## Results for films with (010) faces: ionisation energy, band gap and surface energy

The table lists ionisation energy, band gap and surface energy for 11 films with (010) faces. We compute all values with PBE in ABINIT.

\begin{tabular}{lrrrrr}
\hline
crystal & crystal structure & film & ionisation energy (eV) & band gap (eV) & surface energy (J/m²) \\
\hline
CaMgF4(010) & Cmmm & 7.1 Å & 8.5 & 6.0 & 0.44 \\
AlGa3As2P2(010) & Cm & 4.0 Å & 5.5 & 1.8 & 0.53 \\
TiSiO4(010) & Pmn2\_1 & 9.0 Å & 7.6 & 2.9 & 0.56 \\
CaH2(010) & Pnma & 8.9 Å & 4.5 & 3.2 & 0.65 \\
Ta2O5(010) & Pmmn & 6.6 Å & 5.6 & 2.0 & 0.65 \\
Al2Ga2AsP3(010) & Cm & 9.8 Å & 5.5 & 1.6 & 0.68 \\
AlGaInP3(010) & Cm & 8.0 Å & 5.5 & 1.4 & 0.71 \\
Sc2AlIn2N5(010) & Imm2 & 9.1 Å & 4.1 & 1.3 & 0.86 \\
AlGaIn2N4(010) & Cm & 6.7 Å & 5.5 & 1.0 & 1.39 \\
ZrO2(010) & P2\_1/c & 7.9 Å & 3.7 & 2.0 & 2.17 \\
Li2ZrO3(010) & C2/c & 4.5 Å & 4.8 & 1.8 & 2.56 \\
\hline
\end{tabular}

We see a general tendency for a higher ionisation energy to go with a lower surface energy. AlGaIn2N4(010) and CaH2(010) do not fit the tendency. With the higher ionisation energy (5.5 eV against 4.5 eV), AlGaIn2N4(010) still has the higher surface energy (1.39 J/m² against 0.65 J/m²). The ionisation energy spans from 3.7 eV for ZrO2(010) to 8.5 eV for CaMgF4(010).